**The density and volume per atom of crystals that contain arsenic**

For this comparison I took 16 crystals that contain arsenic and calculated their density and volume per atom with PET-OMat-S, using UPET. The mean atomic mass is not a result of the calculations. I read it off the formula.

```
crystal,density (g/cm³),volume per atom (Å³),mean atomic mass (u)
In4As3P (P-4m2),5.148,28.8,89.38
K2NaGaAs2 (Ibam),3.123,28.4,53.46
Ag2As2TeSe2S3 (Cm),4.446,27.9,74.73
HgAs2 (I4_122),6.999,27.7,116.81
In7As2P5 (Imm2),4.812,27.3,79.18
Cd2SiGeAs4 (I-4),5.069,25.6,78.15
Ga3InAs4 (Amm2),5.119,25.3,77.96
Ga2In3As2P3 (Cm),4.782,25.2,72.67
LiAgSnAs2 (P-4m2),5.342,23.8,76.67
AlGaAsP (Pm),3.787,22.2,50.65
KFe2As2 (I4/mmm),5.002,20.0,60.13
CsZn4AsN2 (P4/mmm),5.720,18.0,62.17
CoCuAs4 (P-1),6.590,17.7,70.36
InB2As2P (P3m1),4.986,17.6,52.88
Ga4AsN3 (P-43m),5.718,14.4,49.48
Al2Ga2AsN3 (Pm),4.692,13.7,38.79
```

The volumes per atom range from 13.7 Å³ for Al2Ga2AsN3 up to 28.8 Å³ for In4As3P. Crystals with a higher mean atomic mass mostly turn out to have a larger volume per atom as well. LiAgSnAs2 and K2NaGaAs2 break the pattern. With 76.67 u, LiAgSnAs2 has the higher mean atomic mass (against 53.46 u for K2NaGaAs2), while its volume per atom of 23.8 Å³ is smaller than the 28.4 Å³ of K2NaGaAs2. I find K2NaGaAs2 and InB2As2P close in mean atomic mass (53.46 u and 52.88 u) but well apart in volume per atom (28.4 Å³ and 17.6 Å³).